This table lists the Fermi velocity, density, volume per atom and density of states near the Fermi level of 9 crystals of space group Pmmm that contain silicon. We calculate all values with r2SCAN in GPAW.

<table>
<tr><th>crystal</th><th>mean Fermi velocity (×10⁵ m/s)</th><th>density (g/cm³)</th><th>volume per atom (Å³)</th><th>DOS within 0.2 eV of the Fermi level (states/eV per atom)</th></tr>
<tr><td>Ta2SiGe</td><td>8.5</td><td>11.9</td><td>16.2</td><td>0.41</td></tr>
<tr><td>ZrTaSiGe</td><td>6.3</td><td>8.9</td><td>17.4</td><td>0.47</td></tr>
<tr><td>ZrTaSi2</td><td>6.1</td><td>8.1</td><td>16.8</td><td>0.49</td></tr>
<tr><td>ZrWSi2</td><td>5.9</td><td>8.6</td><td>16.0</td><td>0.52</td></tr>
<tr><td>ZrMoSiGe</td><td>5.8</td><td>7.2</td><td>16.6</td><td>0.52</td></tr>
<tr><td>ZrTiSi2</td><td>4.9</td><td>5.0</td><td>16.2</td><td>0.46</td></tr>
<tr><td>TiPtSi2</td><td>4.9</td><td>8.7</td><td>14.2</td><td>0.51</td></tr>
<tr><td>TiVSi2</td><td>4.1</td><td>4.7</td><td>13.6</td><td>0.65</td></tr>
<tr><td>Ti2SiGe</td><td>4.0</td><td>5.3</td><td>15.3</td><td>0.53</td></tr>
</table>

Crystals with a larger volume per atom mostly have a higher Fermi velocity as well. The tendency does not hold for ZrTaSi2 and Ta2SiGe. Although ZrTaSi2 has a larger volume per atom (16.8 Å³, against 16.2 Å³ for Ta2SiGe), its Fermi velocity of 6.1 ×10⁵ m/s is lower than the 8.5 ×10⁵ m/s of Ta2SiGe. The table's largest volume per atom belongs to ZrTaSiGe (17.4 Å³), its smallest to TiVSi2 (13.6 Å³).